To get a feel for how such data can be read, we start from a table of 9 crystals that contain calcium. Their band gaps were calculated with vdW-DF-cx in SIESTA. It is important to know that the atomic positions and cell shapes came from an earlier relaxation with r2SCAN. The mean atomic mass in the table is not a result of the calculations. It follows directly from the chemical formula.

| crystal | structure | band gap (eV) | mean atomic mass (u) |
|---|---|---|---|
| BaCaTi2O6 | P4mm | 1.8 | 36.91 |
| CaCuP | P6_3/mmc | 0.0 | 44.87 |
| BaCaZr2O6 | Fm-3m | 3.1 | 45.59 |
| BaCaPb4 | Pnma | 0.0 | 167.70 |
| BaCaHf2O6 | Pmm2 | 3.5 | 63.04 |
| Ba2SrCaTi4O12 | I4mm | 1.8 | 39.29 |
| CaPt6B2 | P6/mmm | 0.0 | 136.91 |
| BaCaHf2O6 | Fm-3m | 3.6 | 63.04 |
| CaHfO3 | P6_3/mmc | 3.7 | 53.31 |

Averaged over the 6 crystals that contain oxygen, the band gap is 2.9 eV. For all the other crystals, the average is 0.0 eV. Sorting the table by band gap leaves the values of mean atomic mass in no recognisable order, so the two appear unrelated in this set.